For 14 crystals that contain scandium, I calculated the band gaps with PBE, using GPAW 26.7.0. The values are collected below. Structural relaxation was carried out separately, with r2SCAN, prior to these calculations. The mean atomic mass follows from the formula alone and was not calculated.

<table>
<tr><th>crystal</th><th>structure</th><th>mean atomic mass (u)</th><th>band gap (eV)</th></tr>
<tr><td>ScAl2InAs4</td><td>P4/mmm</td><td>64.18</td><td>0.00</td></tr>
<tr><td>Sc6VTe2</td><td>P-62m</td><td>63.99</td><td>0.00</td></tr>
<tr><td>Sc4Zr2VTe2</td><td>Amm2</td><td>74.27</td><td>0.00</td></tr>
<tr><td>ScNbP2</td><td>Pmc2_1</td><td>49.95</td><td>0.00</td></tr>
<tr><td>Sc6GaTe2</td><td>P-62m</td><td>66.07</td><td>0.00</td></tr>
<tr><td>ScZrInC</td><td>P-6m2</td><td>65.75</td><td>0.00</td></tr>
<tr><td>Sc2AlBN4</td><td>Pm</td><td>22.97</td><td>0.35</td></tr>
<tr><td>YScBN3</td><td>Imm2</td><td>31.12</td><td>0.81</td></tr>
<tr><td>KScTeS</td><td>Pmm2</td><td>60.93</td><td>1.19</td></tr>
<tr><td>Sc2Al3InN6</td><td>Amm2</td><td>30.81</td><td>1.59</td></tr>
<tr><td>ScAlInN3</td><td>P3m1</td><td>38.13</td><td>1.67</td></tr>
<tr><td>YScIn2N4</td><td>C2/m</td><td>52.44</td><td>1.85</td></tr>
<tr><td>ScNbO4</td><td>I-4m2</td><td>33.64</td><td>2.10</td></tr>
<tr><td>KScTi2O6</td><td>Amm2</td><td>27.58</td><td>2.44</td></tr>
</table>

There is a general tendency for the mean atomic mass to be lower in crystals whose band gap is larger, with some departures. One departure from the trend: YScIn2N4 has a larger band gap than Sc2AlBN4 (1.85 eV versus 0.35 eV), while its mean atomic mass is higher (52.44 u versus 22.97 u).

These results say nothing about whether all the crystals can be made, and a number of them are purely hypothetical.